Calculations with r2SCAN in VASP give the gap between filled and empty levels, substitution energy and maximum atomic spin moment of 9 point defects in crystals that contain oxygen, collected in the table below.

\begin{tabular}{lrrrrr}
\hline
crystal & crystal structure & defect & gap between filled and empty levels (eV) & substitution energy (eV) & max. spin moment of an atom (μB) \\
\hline
Li2MnO3 & C2/m & P-doped, cell of 36 atoms & 0.87 & 7.0 & 2.9 \\
Sn2SeO3 & R-3m & P-doped, cell of 24 atoms & 0.58 & 2.3 & 0.3 \\
MnAlO3 & P-1 & F-doped, cell of 30 atoms & 0.54 & -0.5 & 4.4 \\
Zr3HfO8 & Amm2 & Nb-doped, cell of 24 atoms & 0.35 & 3.3 & 0.8 \\
BeO & P4\_2/mnm & Ga-doped, cell of 32 atoms & 0.32 & 6.6 & 0.3 \\
ScGaO3 & Cm & Hg-doped, cell of 30 atoms & 0.28 & 9.7 & 0.2 \\
MgTiO3 & R3c & Sb-doped, cell of 40 atoms & 0.00 & 6.6 & 0.2 \\
CaZnC2O6 & R-3 & Ga-doped, cell of 40 atoms & 0.00 & 2.8 & 0.2 \\
SrZrO3 & Pnma & In-doped, cell of 40 atoms & 0.00 & 8.1 & 0.1 \\
\hline
\end{tabular}

Where the maximum atomic spin moment is larger, the gap between filled and empty levels is mostly larger too. Not every pair fits. With a maximum atomic spin moment of 0.8 μB, Nb-doped Zr3HfO8 is ahead of P-doped Sn2SeO3 at 0.3 μB, but its gap between filled and empty levels of 0.35 eV is smaller than the 0.58 eV of P-doped Sn2SeO3. Only neutral defects are considered, and the energies count atoms as exchanged with the pure elements.